### Calculated formation energy and mean nearest-neighbour distance of crystals that contain carbon

For 7 crystals that contain carbon, the table gives the formation energy and mean nearest-neighbour distance, all calculated in UPET at the PET-OMat-S level.

```
crystal   structure  formation energy (eV/atom)  mean nearest-neighbour distance (Å)
Si3Sn2C3         Pm                      0.6858                                 1.94
AgAuB4C4       P2/m                      0.2699                                 1.68
Si2GeC       Pmn2_1                      0.1636                                 2.03
Si3GeC2          Cm                      0.1391                                 1.99
Al8BC5         R-3m                     −0.0939                                 1.99
Hf2Ta3C5       Immm                     −0.8171                                 2.25
Ta3CN2        P-6m2                     −0.9478                                 2.23
```

The mean nearest-neighbour distance ranges from 1.68 Å for AgAuB4C4 up to 2.25 Å for Hf2Ta3C5. The mean nearest-neighbour distance and the formation energy mostly move in opposite directions, so a larger mean nearest-neighbour distance usually means a lower formation energy. Si2GeC doesn't follow this tendency: its mean nearest-neighbour distance is larger than that of Al8BC5 (2.03 Å against 1.99 Å), yet its formation energy is higher (0.1636 eV/atom against −0.0939 eV/atom).